Table of volume per atom, Poisson's ratio and Young's modulus for crystals of space group C222

Calculated values (PET-OMAD-S, UPET 0.3.1) of the volume per atom, Poisson's ratio and Young's modulus for 15 crystals of space group C222 follow.

| crystal | volume per atom (Å³) | Poisson's ratio | Young's modulus (GPa) |
|---|---|---|---|
| TiV2Si6 | 12.89 | 0.1989 | 292 |
| ZrTi2TaSi4Ge4 | 15.36 | 0.2048 | 236 |
| TiTa2Si6 | 14.15 | 0.2100 | 287 |
| ZrHfTi2Si4Ge4 | 15.76 | 0.2130 | 211 |
| Ti2WMoSi8 | 13.50 | 0.2144 | 289 |
| WMo2Si6 | 13.25 | 0.2325 | 331 |
| Nb8C3N3 | 12.01 | 0.2754 | 340 |
| ZnCd3P8 | 20.79 | 0.2766 | 71 |
| W2MoSn6 | 19.10 | 0.2915 | 177 |
| Zn6Te4SeS | 25.45 | 0.2994 | 66 |
| In6SbAsP4 | 27.25 | 0.3023 | 68 |
| Ga4Cu2AsPSe4 | 21.42 | 0.3041 | 81 |
| In4Cu2AsPSe4 | 24.97 | 0.3283 | 61 |
| TiTaSiC3 | 12.42 | 0.3437 | 181 |
| PdPtSn8 | 23.44 | 0.3540 | 57 |

Of all entries, Nb8C3N3 has the highest Young's modulus, at 340 GPa, and PdPtSn8 the lowest, at 57 GPa. Crystals with a higher Young's modulus mostly have a smaller volume per atom. The tendency fails for TiTa2Si6 and TiTaSiC3. Although TiTa2Si6 has the higher Young's modulus (287 GPa against 181 GPa), its volume per atom is larger (14.15 Å³ against 12.42 Å³). Likewise, In6SbAsP4 and PdPtSn8 do not follow the trend. Of the two, In6SbAsP4 has the higher Young's modulus (68 GPa against 57 GPa), while its volume per atom, 27.25 Å³, is larger than the 23.44 Å³ of PdPtSn8. Averaged over the 4 crystals that contain phosphorus, the Young's modulus is 70 GPa. For the remaining crystals it is 224 GPa.